The table lists degree of spin polarisation near the Fermi level, net spin moment per atom and density of states near the Fermi level for 16 crystals that contain nickel, calculated with PBE in SIESTA. Geometries come from a prior relaxation with PBEsol. The formula alone gives the mean atomic mass. It is not a calculated result.

```
crystal     structure  degree of spin polarisation (%)  net moment per atom (μB)  DOS within 0.2 eV of the Fermi level (states/eV per atom)  mean atomic mass (u)
Fe5Ni4Pt       P4/mmm                             49.7                       1.6                                                      0.630                  70.9
FeCoNi           I4mm                             69.0                       1.6                                                      1.064                  57.8
MnFe2Ni3         P2/m                              8.9                       1.5                                                      0.894                  57.1
MnFe2Ni3         Pmmm                             24.5                       1.5                                                      1.007                  57.1
FeNi3            Pmmn                             61.8                       1.2                                                      0.844                  58.0
Co5Ni2Pt3        P3m1                             53.7                       1.1                                                      0.906                  99.7
Mn3NiN         P4/mmm                             55.5                       0.9                                                      0.860                  47.5
CoNiPd           I4mm                             69.2                       0.9                                                      1.041                  74.7
ZnFeNi2          Pmmm                             49.6                       0.9                                                      0.626                  59.7
CoNi2Pt          P2/m                             71.3                       0.9                                                      1.278                  92.8
Mn3Ni3AsP2        P-6                             51.8                       0.8                                                      0.649                  53.1
FeNiB            Fmmm                             13.5                       0.6                                                      0.768                  41.8
Ni2Pd        P6_3/mmc                             76.5                       0.6                                                      1.954                  74.6
Ni5Pd2Pt       P4/mmm                             75.3                       0.6                                                      1.566                  87.7
FeNiB2           Imma                             42.1                       0.2                                                      0.401                  34.0
Sc2CoNiO6        P4mm                             44.1                       0.1                                                      0.331                  30.4
```

In most cases a crystal with a higher density of states near the Fermi level also has a higher degree of spin polarisation near the Fermi level. The trend does not hold for MnFe2Ni3 (P2/m) and Fe5Ni4Pt. MnFe2Ni3 (P2/m) has the higher density of states near the Fermi level, 0.894 states/eV per atom against 0.630 states/eV per atom, but its degree of spin polarisation near the Fermi level is lower, 8.9 % against 49.7 %. For MnFe2Ni3 (P2/m) the density of states near the Fermi level is 0.894 states/eV per atom and the degree of spin polarisation near the Fermi level 8.9 %, for Co5Ni2Pt3 they are 0.906 states/eV per atom and 53.7 %. Similar density of states near the Fermi level, clearly different degree of spin polarisation near the Fermi level.